Calculations with LDA in GPAW gave the band gaps of 21 crystals of space group Pc. These values are collected in the table. The crystal structures were relaxed beforehand with PBEsol. The mean atomic mass comes from the formula alone. No calculation is needed for it.

```
crystal    band gap (eV)  mean atomic mass (u)
TaNbBi2             0.00                   173
HfSnSe4             0.00                   102
HfVSe4              0.00                    91
In4As3P             0.00                    89
TaNbP2              0.00                    84
HfTiSe4             0.25                    90
HfSnS4              0.28                    71
AlGaAg2O4           0.45                    47
ZrWN2O2             0.83                    56
HfWN2O2             0.87                    70
AlGaIn2N4           0.96                    48
Al4As3P             1.32                    45
Mg2GeSnN4           1.89                    37
MgZnO2              1.92                    30
Nb2AsPO8            2.11                    35
Mg2SiSnN4           2.39                    31
Zn2SiGeN4           2.77                    36
Mg2SiGeN4           3.47                    26
HfGeO4              3.59                    53
SiGeO4              4.06                    27
Li2AlGaO4           4.09                    22
```

- The mean band gap is 3.16 eV for the 5 crystals that contain germanium. It is 0.97 eV for the remaining ones.
- Where the mean atomic mass is higher, the band gap is mostly smaller.
- HfGeO4 is an exception. Its mean atomic mass is higher than that of MgZnO2, 53 u against 30 u. Yet its band gap is larger, 3.59 eV against 1.92 eV.